I ran PBEsol calculations in the unnamed code for 7 crystals of space group P4/mmm, and the table collects the resulting basal-plane phonon-limited resistivity at 300 K and maximum zone-centre phonon frequency without LO shift.

```
crystal,basal-plane phonon-limited resistivity at 300 K (μΩ cm),"max. phonon at Γ, no LO shift (cm⁻¹)"
ZrTaB2,6.25,639
TaNbMo2,4.40,260
NbAl3Ni2,13.01,361
Ti5Ru3,12.19,341
TiAlW2,38.48,358
NbAu3,9.64,205
Ti3Ru2W,8.99,349
```

If I sort the table by maximum zone-centre phonon frequency without LO shift, ZrTaB2 comes out on top at 639 cm⁻¹ and NbAu3 at the bottom at 205 cm⁻¹. In this table I find no clear connection between the basal-plane phonon-limited resistivity at 300 K and the maximum zone-centre phonon frequency without LO shift. The 3 crystals that contain niobium have a mean maximum zone-centre phonon frequency without LO shift of 275 cm⁻¹, the others one of 422 cm⁻¹.